# Formation energy and volume per atom of crystals that contain zirconium

The formation energy and volume per atom given below were computed for 21 crystals that contain zirconium at the vdW-DF-C09 level, with SIESTA used for all runs.

| crystal | formation energy (eV/atom) | volume per atom (Å³) |
|---|---|---|
| Zr5AlSiC3 (R3m) | -0.891 | 15.84 |
| ZrCo2Sn (Heusler) | -0.413 | 15.05 |
| SrZrO3 (P4/mbm) | -3.629 | 13.86 |
| SrZr2SnO6 (P4/mmm) | -3.131 | 14.17 |
| ZrO2 (fluorite) | -3.734 | 10.91 |
| ZrHfN2 (Pmmn) | -2.227 | 11.72 |
| BaZrAl4Ge4 (P2/m) | -0.299 | 21.64 |
| Zr2Ge2SnC (P3m1) | 0.156 | 21.47 |
| Sr2ZrHfO6 (P4/mmm) | -3.733 | 13.96 |
| SrZrTe6 (Amm2) | -0.741 | 29.84 |
| SrZrO3 (Pnma) | -3.646 | 13.80 |
| Zr3HfN4 (Cmmm) | -2.255 | 11.81 |
| BaZrAl4SiGe3 (Pm) | -0.280 | 21.44 |
| Zr5Al2C3 (R-3m) | -0.831 | 16.31 |
| BaZrAl2O6 (P4/mmm) | -3.239 | 10.55 |
| ZrRh (CsCl type) | -0.779 | 17.33 |
| ZrHf2Se2S4 (C2/m) | -1.702 | 22.59 |
| ZrO2 (P2_1/c) | -3.764 | 11.59 |
| ZrHfSi2 (P4/mmm) | -0.688 | 19.03 |
| BaZrAl4Si2Ge2 (P2/m) | -0.260 | 21.23 |
| ZrHfB2 (P4/mmm) | -0.506 | 14.15 |

Of all entries, Zr2Ge2SnC has the highest formation energy, at 0.156 eV/atom, while ZrO2 (P2_1/c) has the lowest formation energy, at -3.764 eV/atom. Formation energy and volume per atom follow each other loosely: the crystals with a higher formation energy are mostly those with a larger volume per atom.

A counterexample is given by ZrCo2Sn and ZrHf2Se2S4. Although ZrCo2Sn has the higher formation energy (-0.413 eV/atom against -1.702 eV/atom), a smaller volume per atom is obtained for it (15.05 Å³ against 22.59 Å³). The mean formation energy is -3.554 eV/atom for the 7 crystals that contain oxygen and -0.837 eV/atom for all others in the table.